# Formation energy, Fermi velocity and density of states near the Fermi level for a set of crystals that contain vanadium

For 10 crystals that contain vanadium, the formation energy, Fermi velocity and density of states near the Fermi level were calculated with PBE, using SIESTA, and are collected in the table that follows. The mean atomic mass requires no calculation of the kind described above, since it is fixed by the formula.

| crystal | structure | formation energy (eV/atom) | mean Fermi velocity (×10⁵ m/s) | DOS within 0.2 eV of the Fermi level (states/eV per atom) | mean atomic mass (u) |
|---|---|---|---|---|---|
| TaVCN | P4/mmm | -0.87 | 5.13 | 0.56 | 64.5 |
| VSi2 | I4/mmm | -0.42 | 5.04 | 0.41 | 35.7 |
| VWC | P3m1 | -0.35 | 4.91 | 0.47 | 82.3 |
| TiVSi2 | Pmm2 | -0.42 | 4.41 | 0.60 | 38.7 |
| VMoN2 | P-6m2 | -0.84 | 3.52 | 0.42 | 43.7 |
| VNiPt | Imm2 | -0.44 | 3.49 | 0.83 | 101.6 |
| VAg3 | Cu3Au type | 0.31 | 3.41 | 0.68 | 93.6 |
| VNi2 | Immm | -0.25 | 3.33 | 0.89 | 56.1 |
| YVCoAu | Amm2 | -0.01 | 2.29 | 0.70 | 98.9 |
| YVCoAg | Amm2 | 0.24 | 1.95 | 0.68 | 76.7 |

The Fermi velocity is highest for TaVCN, which reaches 5.13 ×10⁵ m/s, and lowest for YVCoAg, which has 1.95 ×10⁵ m/s. A higher Fermi velocity is generally accompanied by a lower formation energy in this table. One exception is VWC. Its Fermi velocity of 4.91 ×10⁵ m/s exceeds the 3.49 ×10⁵ m/s of VNiPt, while its formation energy, at -0.35 eV/atom, is higher than that of VNiPt, at -0.44 eV/atom.